My calculations with PBEsol in the unnamed code gave the density of states near the Fermi level, substitution energy and distance to the site's neighbours of the 15 tin-doped crystals that contain platinum shown in the table.

| crystal | crystal structure | defect | DOS within 0.4 eV of the Fermi level (states/eV per atom) | substitution energy (eV) | mean distance to neighbours (Å) |
|---|---|---|---|---|---|
| Al6Ni2CuPt | P3m1 | Sn-doped, cell of 30 atoms | 0.22 | 0.93 | 2.539 |
| AlPt | P2_13 | Sn-doped, cell of 32 atoms | 0.23 | 3.55 | 2.813 |
| NiPt5SiGe3 | Amm2 | Sn-doped, cell of 30 atoms | 0.39 | 0.33 | 2.653 |
| Zn3Al2Pt3 | Pm | Sn-doped, cell of 32 atoms | 0.29 | 1.69 | 2.833 |
| LaGa2PtIr | Cmme | Sn-doped, cell of 30 atoms | 0.55 | 0.56 | 2.606 |
| PtGe | Pnma | Sn-doped, cell of 32 atoms | 0.27 | 0.12 | 2.684 |
| Ba2SrPt3Sb3 | R32 | Sn-doped, cell of 36 atoms | 0.56 | 0.53 | 2.604 |
| AlPt3 | Cu3Au type | Sn-doped, cell of 32 atoms | 0.56 | 1.24 | 2.801 |
| NiPtAs4 | P2_1/c | Sn-doped, cell of 24 atoms | 0.27 | 0.51 | 2.564 |
| Al3Pt2 | P-3m1 | Sn-doped, −0.8% biaxial strain in the (0001) plane, cell of 45 atoms | 0.18 | 1.31 | 2.869 |
| In2Pt | antifluorite | Sn-doped, cell of 24 atoms | 0.37 | 1.59 | 2.965 |
| AlCuPt2 | P4/mmm | Sn-doped, cell of 32 atoms | 0.22 | 1.55 | 2.752 |
| Al3NiCuPt | R3m | Sn-doped, cell of 24 atoms | 0.49 | 0.22 | 2.754 |
| Pt2PbO4 | P-1 | Sn-doped, cell of 28 atoms | 0.22 | -0.91 | 2.077 |
| TiPt3 | Cu3Au type | Sn-doped, cell of 32 atoms | 0.93 | 1.93 | 2.817 |

As far as this table shows, the density of states near the Fermi level does not follow the distance to the site's neighbours in any obvious way. Although the distance to the site's neighbours of Sn-doped AlPt3 (2.801 Å) hardly differs from that of Sn-doped TiPt3 (2.817 Å), the density of states near the Fermi level is 0.56 states/eV per atom in one case and 0.93 states/eV per atom in the other. I found the highest density of states near the Fermi level for Sn-doped TiPt3, at 0.93 states/eV per atom, while the lowest belongs to Sn-doped Al3Pt2, at 0.18 states/eV per atom.